The table below gives the lattice parameter b and lattice parameter a of 11 crystals of space group P1 that contain platinum, calculated with PBEsol in the unnamed code.

| crystal | b (Å) | a (Å) |
|---|---|---|
| Co6PtRh4Ir | 5.27 | 4.9080 |
| PdPt3Te2Se2S4 | 5.79 | 5.6184 |
| Pd3PtTe2Se2S4 | 5.80 | 5.6243 |
| PdPtTeSeS2 | 5.80 | 5.6488 |
| La2AuPt3Si3Sn | 5.92 | 5.9207 |
| Ni2PtRuSi2Ge2 | 5.99 | 5.3364 |
| PdPt3Si2Ge2 | 6.04 | 5.6378 |
| PtSn3P2 | 6.04 | 5.3948 |
| La2AuPt3SiSn3 | 6.19 | 6.1581 |
| Al8Ag3Au4Pt | 6.43 | 6.3938 |
| Sr4Ca2Li3Pt3 | 7.47 | 7.4567 |

As a rule, the crystals with a larger lattice parameter a also have a larger lattice parameter b, though the rule is not strict. PdPtTeSeS2 and PtSn3P2 run against this: PdPtTeSeS2 has the larger lattice parameter a (5.6488 Å against 5.3948 Å), yet its lattice parameter b is smaller (5.80 Å against 6.04 Å).